For 19 crystals of two elements, the density of states near the Fermi level and Fermi velocity were obtained from PBE calculations carried out in VASP, and the results are compiled below. Prior to these calculations, all structures were relaxed with PBEsol. The values of the mean atomic mass are derived from the composition alone and are not results of the calculations.

| crystal | mean atomic mass (u) | DOS within 0.2 eV of the Fermi level (states/eV per atom) | mean Fermi velocity (×10⁵ m/s) |
|---|---|---|---|
| AlW2 (Fmmm) | 132 | 0.533 | 5.61 |
| CoPt (P4/mmm) | 127 | 1.081 | 3.92 |
| FePt (P4/mmm) | 125 | 0.628 | 5.26 |
| WMo3 (P4/mmm) | 118 | 0.550 | 4.98 |
| Ni2Pt (Immm) | 104 | 1.464 | 2.73 |
| WN (wurtzite) | 99 | 0.671 | 4.00 |
| NiRu2 (P-3m1) | 87 | 1.390 | 3.65 |
| ScSb (rock salt) | 83 | 0.183 | 6.86 |
| TiAg (P4/nmm) | 78 | 0.471 | 3.89 |
| FeAs (NiAs type) | 65 | 0.855 | 3.42 |
| MnGa (P4/mmm) | 62 | 0.460 | 5.25 |
| FeNi (P4/mmm) | 57 | 0.614 | 4.59 |
| NbN (NiAs type) | 53 | 0.201 | 4.73 |
| SrSi2 (CdI2 type) | 48 | 0.223 | 6.24 |
| NiSi2 (fluorite) | 38 | 0.293 | 6.76 |
| NbB2 (P6/mmm) | 38 | 0.334 | 8.27 |
| YC2 (I4/mmm) | 38 | 0.255 | 9.34 |
| VB2 (P6/mmm) | 24 | 0.394 | 4.99 |
| Be3Ni (I4/mmm) | 21 | 0.249 | 6.76 |

Among the crystals listed, YC2 exhibits the highest Fermi velocity, at 9.34 ×10⁵ m/s, while Ni2Pt exhibits the lowest, at 2.73 ×10⁵ m/s. A higher density of states near the Fermi level is generally accompanied by a lower Fermi velocity, although the trend is not strict. One counterexample is found in AlW2, whose density of states near the Fermi level is higher than that of NbN (0.533 states/eV per atom against 0.201 states/eV per atom) while its Fermi velocity is higher (5.61 ×10⁵ m/s against 4.73 ×10⁵ m/s). The 3 crystals that contain platinum show a mean Fermi velocity of 3.97 ×10⁵ m/s, compared with 5.58 ×10⁵ m/s for the remaining ones.